Crystals that contain lanthanum: minimum direct gaps

Table entries give the minimum direct gaps for 8 crystals that contain lanthanum. These values come from HSE06+D3(BJ) calculations carried out in VASP 6.6.1. The structures were not relaxed at the level used here. They were relaxed beforehand with PBEsol. The mean atomic mass is determined by the formula and does not depend on the calculations.

| crystal | minimum direct gap (eV) | mean atomic mass (u) |
|---|---|---|
| LaAgTeO (P3m1) | 0.378 | 98 |
| LaCuTeO (P4/nmm) | 2.171 | 87 |
| LaAgSeO (P3m1) | 0.918 | 85 |
| LaAgSO (P3m1) | 1.103 | 74 |
| LaCuSO (P4/nmm) | 2.873 | 63 |
| LaCO (C2/m) | 4.379 | 56 |
| K2LaCuCl6 (Fm-3m) | 4.238 | 49 |
| LaAlO3 (R-3c) | 5.586 | 43 |

The minimum direct gap ranges from 0.378 eV for LaAgTeO to 5.586 eV for LaAlO3. Crystals with a larger minimum direct gap tend to have a lower mean atomic mass. The tendency does not hold for LaCuTeO and LaAgSeO: LaCuTeO has the larger minimum direct gap, 2.171 eV against 0.918 eV, but a higher mean atomic mass, 87 u against 85 u. The mean minimum direct gap is 0.800 eV for the 3 crystals that contain silver. It is 3.849 eV for all other crystals in the table.